**Calculated formation energy, net spin moment per atom outside the frozen 4f shells and volume per atom of crystals that contain chromium**

This table covers 10 crystals that contain chromium. Its columns give the formation energy, net spin moment per atom outside the frozen 4f shells and volume per atom, computed with PBE using VASP 6.6.1. The mean atomic mass is not a calculated result. It follows directly from the formula.

```
crystal,structure,mean atomic mass (u),formation energy (eV/atom),"net moment per atom, without frozen 4f (μB)",volume per atom (Å³)
Tm4CrSi,P4/mcc,126.0,-0.125,0.00,24.5
TmCrBiSb2,Pbcm,134.7,-0.289,0.48,24.5
PrCrSb3,Pbcm,111.6,-0.464,0.47,25.4
ErY3Cr16P4,P6/mmm,57.9,-0.126,0.00,14.5
Tm2Cr3Ir9As7,P-6,130.9,-0.387,0.34,16.2
Dy9Cr4B,P6_3/mmc,120.1,0.202,0.16,23.4
Tm2CrFeB4,Pmmn,61.1,-0.304,0.06,12.6
Dy2CrC2,P4_2/mnm,80.2,-0.243,0.00,15.1
Sm3CrBeS7,P6_3,61.4,-1.888,0.00,20.8
NdCr4B,P6/mmm,60.5,0.214,0.00,14.0
```

The mean atomic mass and the net spin moment per atom outside the frozen 4f shells tend to move together. A higher mean atomic mass usually comes with a larger net spin moment per atom outside the frozen 4f shells. There can be exceptions. Compare Tm4CrSi with Tm2CrFeB4. The mean atomic mass is 126.0 u for Tm4CrSi and 61.1 u for Tm2CrFeB4. The net spin moment per atom outside the frozen 4f shells is 0.00 μB for Tm4CrSi and 0.06 μB for Tm2CrFeB4. So here the trend breaks, since the net spin moment per atom outside the frozen 4f shells of Tm4CrSi is smaller.